Crystals of space group Immm compared by densities of states near the Fermi level

We calculated the densities of states near the Fermi level of 17 crystals of space group Immm with PBE, using SIESTA, and collected the results in the table below. The mean atomic mass in the table comes straight from the formula, not from the calculations.

| crystal | mean atomic mass (u) | DOS within 0.2 eV of the Fermi level (states/eV per atom) |
|---|---|---|
| Sc3CoC4 | 30 | 0.388 |
| Ca2Cu3O5 | 35 | 0.494 |
| Ti2NiSi6 | 36 | 0.588 |
| Ti2MoN3 | 39 | 0.467 |
| CoPd2Si6 | 49 | 0.258 |
| HfTi2N3 | 53 | 0.419 |
| Sc2AlAs3 | 57 | 0.166 |
| Zr4HfN5 | 61 | 0.308 |
| Hf2TiS6 | 66 | 0.449 |
| Al2CuAg2 | 67 | 0.297 |
| Hf2TiN3 | 74 | 0.380 |
| ZrHf2C3 | 81 | 0.144 |
| Ta3W2C5 | 97 | 0.390 |
| Hf2TiSe6 | 98 | 0.541 |
| CuAg5Sn2 | 105 | 0.321 |
| InCoAu2Sn2 | 134 | 0.807 |
| Pt2Ir | 194 | 1.745 |

For the density of states near the Fermi level, the range runs from 0.144 states/eV per atom for ZrHf2C3 up to 1.745 states/eV per atom for Pt2Ir. In this table there is no clear relation between the density of states near the Fermi level and the mean atomic mass. For Sc3CoC4 the density of states near the Fermi level is 0.388 states/eV per atom and for Ta3W2C5 it is 0.390 states/eV per atom, which is nearly the same. The mean atomic masses differ clearly, though, at 30 u and 97 u.